## Calculated elastic constant C33 and shear modulus of crystals of space group R-3m that contain carbon

Calculations with GFN1-xTB in tblite yield the elastic constant C33 and shear modulus of the 8 crystals of space group R-3m that contain carbon in the table. Only the mean atomic mass is taken directly from the formula.

| crystal | mean atomic mass (u) | C33 (GPa) | shear modulus (GPa) |
|---|---|---|---|
| GeC | 42.3 | 356.08 | 93 |
| Ti3V2CN4 | 31.4 | 360.46 | 113 |
| Ti5C2N3 | 30.5 | 409.53 | 115 |
| SiC | 20.0 | 459.75 | 125 |
| Ti4MoC5 | 34.7 | 372.83 | 128 |
| Ti4VC5 | 30.2 | 411.88 | 132 |
| HfTi6C7 | 39.3 | 423.92 | 138 |
| SiC4 | 15.2 | 830.71 | 244 |

The elastic constant C33 of SiC4, 830.71 GPa, is the highest in the table, and that of GeC, 356.08 GPa, is the lowest. As a tendency, crystals whose elastic constant C33 is higher also have a higher shear modulus. The tendency does not hold for SiC and Ti4VC5: the elastic constant C33 of SiC is higher (459.75 GPa against 411.88 GPa), but its shear modulus, 125 GPa, is lower than that of Ti4VC5, 132 GPa.